Each row of the table belongs to one of 9 crystals that contain ruthenium and shows its bulk modulus and formation energy, as MACE 0.3.16 calculates them with MACE-MPA-0.

\begin{tabular}{lrrr}
\hline
crystal & structure & bulk modulus (GPa) & formation energy (eV/atom) \\
\hline
Ba3ZrRu2O9 & P4/mmm & 156 & -2.361 \\
Sr3Ru2SnO9 & P4/mmm & 158 & -2.025 \\
TaAlRu2 & Heusler & 295 & -0.729 \\
Hf2NiRu & P4/mmm & 155 & -0.600 \\
Ni2PtRu3Si3 & Amm2 & 220 & -0.503 \\
Al3CuRu & I4mm & 155 & -0.433 \\
RuMoSi4 & Cmme & 209 & -0.416 \\
ThRu2 & cubic Laves & 177 & -0.315 \\
ZrRu2W & P4/mmm & 194 & -0.144 \\
\hline
\end{tabular}

We find no clear pattern between the formation energy and the bulk modulus in these crystals.

Some of these crystals exist only on paper, and calculations like these cannot show whether all of them can be made.